Table of net spin moment per atom, density of states near the Fermi level and density for crystals that contain cobalt

For 10 crystals that contain cobalt, the net spin moment per atom, density of states near the Fermi level and density were calculated with PBEsol. The program used was Quantum ESPRESSO 7.5. The table below shows the results.

```
crystal         structure  net moment per atom (μB)  DOS within 0.2 eV of the Fermi level (states/eV per atom)  density (g/cm³)
Co4Pt5             I4/mmm                      1.03                                                       0.95            16.94
Co2Ni3Pt3            Pmmm                      0.90                                                       1.36            14.84
Fe2CoNi2Pt3          Pmmm                      1.29                                                       0.61            14.42
CoCuPt       half-Heusler                      0.77                                                       1.16            12.31
Co3PbN              Pm-3m                      0.62                                                       0.92            11.45
HfCoPtSi2            Cmme                      0.01                                                       0.52            11.43
CoCu2Sn           Heusler                      0.24                                                       0.81             9.51
MnCo              WC type                      0.00                                                       1.28             9.45
CoCu               P4/nmm                      0.75                                                       0.94             9.39
TiAl2Co3            P-3m1                      0.15                                                       0.61             6.60
```

The net spin moment per atom and the density tend to rise together: a larger net spin moment per atom usually goes with a higher density. The tendency does not hold for CoCu and HfCoPtSi2. For CoCu, the net spin moment per atom is 0.75 μB and the density is 9.39 g/cm³. For HfCoPtSi2, they are 0.01 μB and 11.43 g/cm³. So CoCu has the larger net spin moment per atom but the lower density.

Fe2CoNi2Pt3 has the largest net spin moment per atom, 1.29 μB. MnCo has the smallest, 0.00 μB. The 5 crystals that contain platinum have a mean net spin moment per atom of 0.80 μB. The mean for the other crystals is 0.35 μB.